Results for films that contain silicon: ionisation energy, minimum direct gap and electron affinity

Below are the ionisation energy, minimum direct gap and electron affinity of 13 films that contain silicon. They were calculated, not measured. The method was HSE06@PBE, and the program was GPAW. The calculations used structures relaxed earlier with PBEsol.

```
crystal         crystal structure                               film  ionisation energy (eV)  minimum direct gap (eV)  electron affinity (eV)
HfSiC2(11-20)                 R3m                             11.5 Å                     4.0                    1.418                   2.806
Si3GeC2(100)                   C2                              5.0 Å                     4.5                    0.820                   3.880
Si2Ge3Sn(010)                Imm2                    6.1 Å, H-capped                     4.6                    1.685                   3.012
SiGe4(100)                   C2/m                   17.2 Å, H-capped                     4.7                    1.485                   3.453
SiGe(110)             zinc blende                   13.8 Å, H-capped                     4.8                    1.507                   3.279
Si2Ge2Br(010)                   –  13 Å, H-capped, Br at the surface                     5.5                    1.134                   4.619
SiC(110)              zinc blende                    7.7 Å, H-capped                     5.7                    3.144                   2.706
Si3Cl(0001)                     –  10 Å, H-capped, Cl at the surface                     5.9                    1.951                   4.506
Si2GeN4(010)               P2_1/m                              4.5 Å                     6.8                    2.026                   4.854
ZrSiO4(110)                 F-43m                              8.8 Å                     7.2                    2.877                   4.303
SnSiO4(010)                  Cmmm                              9.7 Å                     8.3                    3.132                   5.258
LaTaSi2O8(100)              I-4m2                              6.9 Å                     8.4                    5.218                   3.334
SiO2(101)                  rutile                              4.5 Å                     8.9                    7.151                   1.760
```

No crystal in the table exceeds the minimum direct gap of SiO2(101), which is 7.151 eV. None falls below that of Si3GeC2(100), which is 0.820 eV. Where the minimum direct gap is larger, the ionisation energy is mostly higher too. Compare Si2Ge3Sn(010) with Si2Ge2Br(010). Si2Ge3Sn(010) has the larger minimum direct gap of the two, 1.685 eV against 1.134 eV. Its ionisation energy is still lower, 4.6 eV against 5.5 eV. This pair is an exception. Taken together, the 4 crystals that contain oxygen average 4.595 eV in minimum direct gap. The remaining crystals average 1.686 eV.